Computed effective electron mass and band gap of some sheets that contain sulfur

The table below lists the effective electron mass and band gap of 9 sheets that contain sulfur, as calculated with PBEsol in SIESTA.

```
crystal,electron mass (mₑ),band gap (eV)
Hf2TiS6,0.50,0.5
PdS2,0.91,1.3
Bi4Sb2Te3S6,0.15,0.7
Al2GaIn3S6,0.45,2.1
ZrSnS4,0.68,1.2
Pt4Te4SeS3,1.12,0.8
Ta2BiPS4O4,0.71,2.3
B2CS,0.46,1.3
Sn3Se5S,0.32,0.9
```

Of all the crystals listed, Ta2BiPS4O4 has the largest band gap (2.3 eV) and Hf2TiS6 the smallest (0.5 eV). Knowing the band gap of a crystal in this table tells us little about its effective electron mass.